Properties of crystals of two elements: bulk modulus, transverse speed of sound, longitudinal speed of sound and formation energy

Listed here are bulk modulus, transverse speed of sound, longitudinal speed of sound and formation energy for 8 crystals of two elements. The values were obtained from calculations with rev-vdW-DF2 in VASP 6.6.1.

| crystal | structure | bulk modulus (GPa) | transverse speed of sound (km/s) | longitudinal speed of sound (km/s) | formation energy (eV/atom) |
|---|---|---|---|---|---|
| InN | rock salt | 167 | 3.44 | 6.0 | 0.16 |
| InN | wurtzite | 127 | 2.76 | 5.4 | −0.01 |
| CdSe | NiAs type | 65 | 1.33 | 3.5 | −0.45 |
| TiTe2 | Pa-3 | 69 | 2.01 | 4.0 | −0.47 |
| AlCo | CsCl type | 186 | 4.24 | 7.3 | −0.63 |
| RuS2 | Pa-3 | 180 | 4.50 | 7.5 | −0.74 |
| AlN | wurtzite | 198 | 6.16 | 10.6 | −1.60 |
| MgO | rock salt | 159 | 6.01 | 9.6 | −2.97 |

In general, the formation energy is lower where the longitudinal speed of sound is higher. Not all crystals follow this pattern. For InN (rock salt), the longitudinal speed of sound is 6.0 km/s and thus higher than the 3.5 km/s of CdSe, while the formation energy of InN (rock salt) (0.16 eV/atom) is higher than that of CdSe (−0.45 eV/atom). Of the listed crystals, InN (rock salt) has the highest formation energy, at 0.16 eV/atom, and MgO the lowest, at −2.97 eV/atom.